Using ABINIT and PBEsol, we obtained the formation energy and band gap of 8 crystals of space group Cm, listed in the table that follows. We include the mean atomic mass for reference. It is obtained from the formula, not computed. Calculations with PBEsol usually give band gaps below the measured values.

| crystal | formation energy (eV/atom) | band gap (eV) | mean atomic mass (u) |
|---|---|---|---|
| GeSnTe2 | −0.1873 | 0.21 | 112 |
| Mg3Cd4Te6Se | −0.5961 | 1.18 | 98 |
| Cd4SeS3 | −0.6246 | 0.86 | 78 |
| Al3Ga3Sb5P | −0.1467 | 0.31 | 77 |
| Al2GaSb2P | −0.2228 | 0.69 | 66 |
| Y2GaN3 | −1.1897 | 1.68 | 48 |
| Al2Ga3InP6 | −0.4182 | 1.42 | 47 |
| Sc2Al2GaInN6 | −1.1366 | 2.29 | 34 |

- Crystals with a larger band gap mostly show a lower formation energy, although not every pair need follow this.
- The trend does not hold for Al2Ga3InP6 and Cd4SeS3. Although the band gap of Al2Ga3InP6 is larger (1.42 eV versus 0.86 eV), its formation energy (−0.4182 eV/atom) is higher than that of Cd4SeS3 (−0.6246 eV/atom).
- Averaged over the 3 crystals that contain phosphorus, the formation energy is −0.2626 eV/atom. For the remaining crystals it is −0.7469 eV/atom.
- Al3Ga3Sb5P has the highest formation energy in the table, at −0.1467 eV/atom, and Y2GaN3 has the lowest formation energy, at −1.1897 eV/atom.